Below are 9 crystals that contain germanium. Their bulk modulus and mean nearest-neighbour distance come from calculations with LAK, run in VASP 6.6.1. Keep in mind that the mean atomic mass is fixed by the formula. It is not an outcome of the calculations.

| crystal | bulk modulus (GPa) | mean nearest-neighbour distance (Å) | mean atomic mass (u) |
|---|---|---|---|
| GeTe (NiAs type) | 42 | 3.078 | 100.11 |
| GeTe (rock salt) | 43 | 3.055 | 100.11 |
| SiGe (R-3m) | 81 | 2.417 | 50.36 |
| SiGe (zinc blende) | 81 | 2.432 | 50.36 |
| ZrGeO3 (cubic perovskite) | 165 | 2.247 | 42.37 |
| Zr3GeO8 (P-43m) | 228 | 1.981 | 39.52 |
| Si3Ge (P-4m2) | 90 | 2.387 | 39.22 |
| HfSi2GeO8 (Immm) | 266 | 1.829 | 36.27 |
| TiGeO3 (cubic perovskite) | 187 | 2.112 | 33.70 |

Compare the columns for mean nearest-neighbour distance and bulk modulus. Where the mean nearest-neighbour distance is larger, the bulk modulus is mostly lower. Of all the crystals here, HfSi2GeO8 has the highest bulk modulus, with 266 GPa. The lowest bulk modulus is found for GeTe (NiAs type), with 42 GPa. Averaged over the 4 crystals that contain oxygen, the bulk modulus is 212 GPa. Averaged over all other crystals, it is 67 GPa.